## Crystals that contain zirconium: volume per atom and minimum direct gap

The table lists the volume per atom and minimum direct gap of 9 crystals that contain zirconium, calculated with PBE in GPAW.

| crystal | volume per atom (Å³) | minimum direct gap (eV) |
|---|---|---|
| Zr2As2S (P-3m1) | 24.056 | 0.64 |
| Zr2HfTiS8 (P-4m2) | 20.104 | 0.36 |
| ZrSeO (half-Heusler) | 17.900 | 1.31 |
| Zr2Co2SbP (R3m) | 17.160 | 1.06 |
| NaLaZr2O6 (P4/mmm) | 14.060 | 3.38 |
| Sr3ZrSn2O9 (Cmmm) | 14.011 | 2.78 |
| Zr3N4 (Fd-3m) | 13.634 | 0.78 |
| ZrHf2TiO8 (I-42m) | 11.182 | 3.47 |
| ZrSi5N8 (R-3m) | 9.451 | 1.57 |

The tendency is clear but not strict: a larger volume per atom usually means a smaller minimum direct gap. ZrSeO goes against this: its volume per atom is larger than that of Zr3N4 (17.900 Å³ against 13.634 Å³), yet its minimum direct gap is larger (1.31 eV against 0.78 eV). Volume per atom ranges from 9.451 Å³ for ZrSi5N8 to 24.056 Å³ for Zr2As2S.